### The degree of spin polarisation near the Fermi level and net spin moment per atom of crystals that contain vanadium

This section turns to 8 crystals that contain vanadium, whose degree of spin polarisation near the Fermi level and net spin moment per atom were computed with AM05 as implemented in VASP and are listed in the table that follows. The crystal structures used in these calculations had previously been relaxed with PBE.

| crystal | structure | degree of spin polarisation (%) | net moment per atom (μB) |
|---|---|---|---|
| V2CuAuTe4 | P-6m2 | 91.8 | 0.516 |
| VMnP | P4/nmm | 27.9 | 0.336 |
| TiVO4 | Cmmm | 97.8 | 0.167 |
| V6GaSi | Pm-3 | 10.0 | 0.151 |
| V3Ge4Pb | Amm2 | 15.6 | 0.127 |
| NbVC2 | P-6m2 | 0.1 | 0.125 |
| ZrTi3VN5 | I4mm | 8.0 | 0.036 |
| Hf3V2CN4 | R3m | 7.4 | 0.026 |

There is a general tendency for the degree of spin polarisation near the Fermi level to increase along with the net spin moment per atom: a larger net spin moment per atom usually goes together with a higher degree of spin polarisation near the Fermi level. The comparison between V2CuAuTe4 and TiVO4 does not fit this picture. The net spin moment per atom of V2CuAuTe4 is 0.516 μB, larger than the 0.167 μB of TiVO4, but the degree of spin polarisation near the Fermi level of V2CuAuTe4 is lower, at 91.8 % compared with 97.8 %. The highest degree of spin polarisation near the Fermi level in the table is found for TiVO4, namely 97.8 %, and the lowest for NbVC2, namely 0.1 %.